Bulk modulus and lattice parameter a for a set of crystals with the fluorite structure

For this exercise I calculated the bulk modulus and lattice parameter a of 6 crystals with the fluorite structure with optB88-vdW, running SIESTA, and collected the results in the table below. Only the mean atomic mass is not a calculated result here. The formula determines it.

| crystal | bulk modulus (GPa) | a (Å) | mean atomic mass (u) |
|---|---|---|---|
| PbF2 | 76.98 | 5.9877 | 81.7 |
| HgF2 | 89.80 | 5.6124 | 79.5 |
| CdF2 | 97.76 | 5.4602 | 50.1 |
| SrF2 | 72.81 | 5.8323 | 41.9 |
| ZrO2 | 244.70 | 5.1189 | 41.1 |
| CoSi2 | 159.38 | 5.3968 | 38.4 |

Crystals with a higher bulk modulus mostly have a smaller lattice parameter a. Among the exceptions I count PbF2 and SrF2. Here the crystal with the higher bulk modulus, PbF2 (76.98 GPa against 72.81 GPa), has the larger lattice parameter a (5.9877 Å against 5.8323 Å). Of all entries, ZrO2 has the highest bulk modulus, at 244.70 GPa, and SrF2 the lowest, at 72.81 GPa.